# Crystals that contain magnesium: band gap, transverse speed of sound and Poisson's ratio

For 11 crystals that contain magnesium, band gap, transverse speed of sound and Poisson's ratio were calculated with PBEsol, using VASP. The results are tabulated below.

```
crystal             band gap (eV)  transverse speed of sound (km/s)  Poisson's ratio
Mg3Bi2 (C2/m)                 0.0                             1.623           0.3273
Mg2TeSe (R3m)                 1.7                             1.919           0.3550
MgS2 (C2/m)                   0.9                             2.252           0.4067
MgAgP (P4/nmm)                0.0                             2.640           0.3186
Mg3Sn (Cu3Au type)            0.0                             2.655           0.2662
SrCaMg2O8 (P-1)               2.9                             3.208           0.3451
MgTiS3 (R-3)                  0.8                             3.397           0.3095
Mg4ZnCdO6 (P2/m)              2.4                             4.109           0.2711
Mg4ZnCdO6 (Pm)                2.4                             4.213           0.2625
Li4Mg4AsP3 (P-43m)            1.2                             4.324           0.1937
MgSiN2 (R3m)                  1.5                             5.146           0.2816
```

Transverse speed of sound and Poisson's ratio tend to move in opposite directions: where transverse speed of sound is higher, Poisson's ratio is usually lower. MgS2 and Mg3Bi2 break the pattern. Transverse speed of sound: 2.252 km/s for MgS2, 1.623 km/s for Mg3Bi2. Poisson's ratio: 0.4067 for MgS2, 0.3273 for Mg3Bi2, so the Poisson's ratio of MgS2 is higher. Comparing SrCaMg2O8 with MgAgP gives a further exception. With 3.208 km/s, the transverse speed of sound of SrCaMg2O8 is higher than the 2.640 km/s of MgAgP, but the Poisson's ratio of SrCaMg2O8 is higher: 0.3451 versus 0.3186. At the top of the transverse speed of sound range is MgSiN2 with 5.146 km/s. At the bottom is Mg3Bi2 with 1.623 km/s.